The table lists net spin moment per atom, surface energy and mean nearest-neighbour distance for 17 films that contain manganese. All values were calculated at the PBE level with VASP.

| crystal | crystal structure | film | net moment per atom (μB) | surface energy (J/m²) | mean nearest-neighbour distance (Å) |
|---|---|---|---|---|---|
| MnFe2Co2(001) | C2/m | 4.5 Å | 2.29 | 2.52 | 2.37 |
| MnFe2(001) | Fmmm | 12.1 Å | 1.78 | 2.51 | 2.42 |
| Nb2MnSi6(001) | C222 | 6.5 Å | 0.00 | 1.95 | 2.49 |
| MnCoNiPd(110) | Pmm2 | 4.3 Å | 1.69 | 1.61 | 2.44 |
| LaMn2Ge2(101) | I4/mmm | 3.8 Å | 1.31 | 1.36 | 2.56 |
| MnNi2Sn(110) | Heusler | 4.3 Å | 1.14 | 1.22 | 2.52 |
| CaMnSi(100) | P4/nmm | 7.9 Å | 0.71 | 1.16 | 2.54 |
| MnPtSb(110) | half-Heusler | 6.6 Å | 1.35 | 1.00 | 2.64 |
| MnSb(11-20) | NiAs type | 6.1 Å | 1.74 | 0.97 | 2.71 |
| MnAlInCu(110) | P4mm | 8.4 Å | 0.79 | 0.92 | 2.61 |
| KMnP(100) | P4/nmm | 7.6 Å | 0.79 | 0.65 | 2.59 |
| MnBi(10-10) | NiAs type | 14.9 Å | 1.79 | 0.64 | 2.83 |
| MnCuSe2(11-20) | R-3m | 5.6 Å | 1.02 | 0.60 | 2.51 |
| EuMnO2(11-20) | R-3m | 3.4 Å | 2.97 | 0.56 | 2.05 |
| MnCrTe2(11-20) | P-3m1 | 8.4 Å | 1.95 | 0.49 | 2.74 |
| MnNiTe2(10-10) | P-3m1 | 10.5 Å | 0.86 | 0.38 | 2.66 |
| MnCdTe2(11-20) | P-3m1 | 6.4 Å | 1.21 | 0.29 | 2.75 |

Net spin moment per atom: maximum 2.97 μB for EuMnO2(11-20), minimum 0.00 μB for Nb2MnSi6(001). In this table, mean nearest-neighbour distance does not follow net spin moment per atom in any clear way.